Computed distance to the site's neighbours and change in volume per atom of point defects in crystals that contain zirconium

Calculated here with PET-OMAD-S in UPET: distance to the site's neighbours and change in volume per atom of 17 point defects in crystals that contain zirconium, one row per crystal.

\begin{tabular}{lrrrr}
\hline
crystal & crystal structure & defect & mean distance to neighbours (Å) & change in volume (\%) \\
\hline
Zr3HfN4 & P-3m1 & 16.7\% Ti & 2.1928 & -2.52 \\
ZrAl3 & I4/mmm & W-doped, cell of 32 atoms & 2.8273 & -1.92 \\
Zr2InC & P6\_3/mmc & 25\% Zn & 3.1435 & -1.88 \\
ZrN & NiAs type & Ti-doped, cell of 36 atoms & 2.2169 & -1.08 \\
ZrAu2 & I4/mmm & Cu-doped, cell of 27 atoms & 2.8476 & -0.82 \\
ZrPdSn & half-Heusler & Al-doped, cell of 24 atoms & 2.6621 & -0.76 \\
Zr3HfTiN5 & R3m & Nb-doped, cell of 40 atoms & 2.2372 & -0.42 \\
ZrHf3Al2N2 & P3m1 & 12.5\% Ga & 3.0500 & -0.18 \\
ZrMoN2 & P-6m2 & 11.1\% Hf & 2.2510 & -0.16 \\
Zr6NiTe2 & P-62m & 5.56\% Hf & 2.5664 & -0.15 \\
ZrHf2C2N & P3m1 & 5.56\% Sn, +2.4\% biaxial strain in the (0001) plane & 2.3765 & 0.09 \\
Zr2Hf3N5 & Immm & 20\% C & 2.2611 & 1.58 \\
ZrHf5CN5 & Cm & P-doped, cell of 48 atoms & 2.4287 & 1.92 \\
Zr8C3N5 & Cm & Si-doped, cell of 48 atoms & 2.4569 & 2.09 \\
ZrCo6Ge6 & P6/mmm & Pb-doped, cell of 39 atoms & 2.5452 & 2.15 \\
ZrHfCN & R3m & P-doped, cell of 28 atoms & 2.4529 & 3.14 \\
ZrHfN2 & P-6m2 & 12.5\% P & 2.5870 & 6.09 \\
\hline
\end{tabular}

Knowing the change in volume per atom of a crystal here says little about its distance to the site's neighbours. The largest change in volume per atom in the table belongs to ZrHfN2 with 12.5% P (6.09 %), the smallest change in volume per atom to Zr3HfN4 with 16.7% Ti (-2.52 %).